The table below lists the band gap and elastic constant C44 of 9 crystals of three elements, all calculated with PBEsol+U in the unnamed plane-wave code.

```
crystal               band gap (eV)  C44 (GPa)
Zn2TeSe (P3m1)                 0.55      20.59
LiCuS (half-Heusler)           1.61      50.34
MgZnSe2 (P3m1)                 1.65      15.43
ScAuO2 (R-3m)                  1.79      19.10
ScAgO2 (R-3m)                  2.18      12.97
SrCeO3 (P3m1)                  2.31      56.75
SnSiO4 (F-43m)                 2.97      35.16
CuScO2 (R-3m)                  3.06      16.44
TiSiO4 (F-43m)                 4.23      34.37
```

SrCeO3 shows the highest elastic constant C44 in this set, 56.75 GPa, and ScAgO2 the lowest, 12.97 GPa. No clear trend links the elastic constant C44 to the band gap in the data shown here.